Calculated values of mean nearest-neighbour distance, minimum direct gap and electron affinity for 12 films that contain zirconium are given below. All runs used PBE in the unnamed code.

| crystal | crystal structure | film | mean nearest-neighbour distance (Å) | minimum direct gap (eV) | electron affinity (eV) |
|---|---|---|---|---|---|
| Zr2SeO3(010) | – | 10 Å, Se at the surface | 2.216 | 2.019 | 4.584 |
| ZrTi3O8(100) | Cmmm | 9.9 Å | 1.909 | 1.555 | 5.770 |
| Zr3HfO8(001) | Immm | 6.9 Å | 2.006 | 3.747 | 3.610 |
| ZrGeO4(010) | Cmmm | 16.9 Å | 1.955 | 0.993 | 6.145 |
| Sr2ZrHfO6(100) | I4/m | 5.8 Å | 2.099 | 3.706 | 1.692 |
| Sr2ZrTiO6(100) | I4/m | 8.5 Å | 2.059 | 2.887 | 3.061 |
| ZrTiN2O(010) | Cc | 10.8 Å | 1.969 | 1.631 | 4.112 |
| BaZrO3(100) | I4/mcm | 11.9 Å | 2.168 | 3.603 | 2.304 |
| ZrCdSeC(11-20) | P3m1 | 8.0 Å | 2.300 | 1.110 | 3.743 |
| ZrO2(100) | P4_2/nmc | 3.6 Å | 1.994 | 3.688 | 2.651 |
| SrZrTiPbO6(100) | I-4 | 8.6 Å | 2.061 | 2.544 | 3.262 |
| ZrSO(100) | P4/nmm | 9.0 Å | 2.303 | 1.597 | 4.339 |

At the top of the range for minimum direct gap stood Zr3HfO8(001) with 3.747 eV, and at the bottom stood ZrGeO4(010) with 0.993 eV. Crystals with a larger minimum direct gap mostly had a smaller electron affinity.

Zr2SeO3(010) and ZrCdSeC(11-20) were one exception. Although Zr2SeO3(010) had the larger minimum direct gap (2.019 eV, against 1.110 eV for ZrCdSeC(11-20)), its electron affinity of 4.584 eV was larger than the 3.743 eV of ZrCdSeC(11-20). The comparison of Zr3HfO8(001) with BaZrO3(100) likewise gave an exception. With 3.747 eV, Zr3HfO8(001) had the larger minimum direct gap (3.603 eV for BaZrO3(100)), but its electron affinity (3.610 eV) was larger than that of BaZrO3(100) (2.304 eV). The electron affinity of Zr3HfO8(001) (3.610 eV) differed clearly from that of Sr2ZrHfO6(100) (1.692 eV), even though their minimum direct gap was nearly equal (3.747 eV and 3.706 eV).